# Crystals that contain gallium: minimum direct gap, mean nearest-neighbour distance and density

The table below lists minimum direct gap, mean nearest-neighbour distance and density for 17 crystals that contain gallium, calculated with SCAN in VASP. The mean atomic mass column comes from the formulas, not from the calculations.

```
crystal            mean atomic mass (u)  minimum direct gap (eV)  mean nearest-neighbour distance (Å)  density (g/cm³)
Ga2AsP (R3m)                      61.34                    1.271                               2.3827            4.749
Ga3InAs4 (P-4m2)                  77.96                    0.353                               2.4826            5.386
AlGaO3 (R3m)                      28.94                    3.761                               1.8810            5.073
GaBAs2 (P-4m2)                    57.59                    0.912                               2.2115            5.360
LiGaO2 (I4_1/amd)                 27.17                    4.481                               1.9678            5.231
Sc3GaN4 (R-3m)                    32.58                    1.949                               2.2061            4.976
Al4GaP5 (Imm2)                    33.25                    1.927                               2.3644            2.709
GaAlN2 (P4/mmm)                   31.18                    2.805                               2.0625            5.874
GaInN2 (P-6m2)                    53.14                    0.491                               2.0613            6.713
GaInP2 (P-4m2)                    61.62                    1.273                               2.4220            4.495
GaN (rock salt)                   41.87                    3.307                               2.1068            7.434
MgGa2O4 (spinel)                  32.54                    4.014                               1.9725            5.227
YScGa2N4 (I-4)                    41.17                    3.103                               2.0251            5.007
Ga4As3P (P-43m)                   66.83                    1.032                               2.4063            5.035
Ga2BP3 (P3m1)                     40.53                    1.218                               2.1572            3.902
Ga2BSbAs2 (P3m1)                  70.31                    0.912                               2.2947            5.513
GaP (wurtzite)                    50.35                    1.678                               2.3582            4.135
```

Of all entries, Ga3InAs4 shows the largest mean nearest-neighbour distance (2.4826 Å) and AlGaO3 the smallest (1.8810 Å). Broadly, a larger mean nearest-neighbour distance comes with a higher mean atomic mass in this table, although the pattern is not strict. Compare Al4GaP5 and GaInN2: mean nearest-neighbour distance 2.3644 Å and 2.0613 Å, mean atomic mass 33.25 u and 53.14 u. Here the crystal with the larger mean nearest-neighbour distance has the lower mean atomic mass, against the trend. Ga2AsP and Al4GaP5 have nearly the same mean nearest-neighbour distance (2.3827 Å and 2.3644 Å), but their mean atomic masses differ clearly, 61.34 u against 33.25 u.